Computed volume per atom and density for crystals of two elements

The values in the table below are the volume per atom and density of 17 crystals of two elements, calculated with SevenNet-0 using SevenNet 0.13.0. The mean atomic mass follows from the formula of each crystal and is not one of the calculated results.

```
crystal,structure,volume per atom (Å³),density (g/cm³),mean atomic mass (u)
GeO2,P3_121,14.32,4.0,34.9
YSi,Cmcm,21.78,4.5,58.5
Ge3N4,I-43d,11.59,5.6,39.1
NiSi,Pnma,12.18,5.9,43.4
InN,zinc blende,16.18,6.6,64.4
TiCo,CsCl type,13.21,6.7,53.4
Ru2Ge3,P-4c2,15.73,8.9,84.0
NiCu3,R-3m,11.46,9.0,62.3
NbNi4,I4/m,12.02,9.1,65.5
V5Ir,Cmmm,13.59,9.1,74.5
Ni7Pd,Pmmm,11.41,9.4,64.7
CuAg,Pmma,14.94,9.5,85.7
Ni4Pd,C2/m,11.79,9.6,68.2
AlAu,R-3m,17.50,10.6,112.0
LuCo2,cubic Laves,14.62,11.1,97.6
Ta2C,CdI2 type,14.03,14.8,124.6
PdPt,R-3m,15.62,16.0,150.8
```

The mean atomic mass and the density broadly go together here, so that a higher mean atomic mass usually comes with a higher density. Ru2Ge3 and Ni7Pd go against the trend. With a mean atomic mass of 84.0 u, Ru2Ge3 lies above Ni7Pd at 64.7 u, while its density is lower, at 8.9 g/cm³ against 9.4 g/cm³. Although the atoms of Ru2Ge3 are heavier than those of Ni7Pd, Ru2Ge3 is less dense. The reason is the volume per atom: 15.73 Å³ for Ru2Ge3 against 11.41 Å³ for Ni7Pd. Density is mean atomic mass over volume per atom, so the extra room more than makes up for the heavier atoms. The same happens with YSi and NiSi. At 58.5 u, YSi has a higher mean atomic mass than NiSi (43.4 u), but its density (4.5 g/cm³) is still lower than that of NiSi (5.9 g/cm³). You might expect YSi to be denser than NiSi, given its heavier atoms. It is less dense because those atoms take up more room, 21.78 Å³ per atom against 12.18 Å³. As density is the mean atomic mass divided by the volume per atom, the volume difference outweighs the mass difference. The density ranges from 4.0 g/cm³ for GeO2 up to 16.0 g/cm³ for PdPt. The mean density is 11.7 g/cm³ for the 3 crystals that contain palladium and 8.2 g/cm³ for all the others.